## Crystals of space group Pnma that contain nickel: lattice parameter b and volume per atom

For this table we took 6 crystals of space group Pnma that contain nickel and ran CHGNet 0.3.0 calculations in the chgnet package to get their lattice parameter b and volume per atom. Mean atomic mass was taken straight from the formula rather than from the calculations.

| crystal | b (Å) | volume per atom (Å³) | mean atomic mass (u) |
|---|---|---|---|
| NiB | 2.98 | 8.00 | 34.75 |
| NiSi | 3.52 | 12.17 | 43.39 |
| NiGe | 3.55 | 13.68 | 65.66 |
| TiNiSi | 3.71 | 13.26 | 44.88 |
| Ni2Ge | 3.79 | 11.92 | 63.34 |
| YNi | 4.21 | 20.18 | 73.80 |

YNi stood out with the largest lattice parameter b of the set, 4.21 Å, and NiB with the smallest lattice parameter b, 2.98 Å. Crystals whose mean atomic mass was higher usually had a lattice parameter b that was larger as well, with some exceptions. Take NiGe and TiNiSi. NiGe had a higher mean atomic mass (65.66 u vs. 44.88 u) but a smaller lattice parameter b (3.55 Å vs. 3.71 Å), which went against the trend.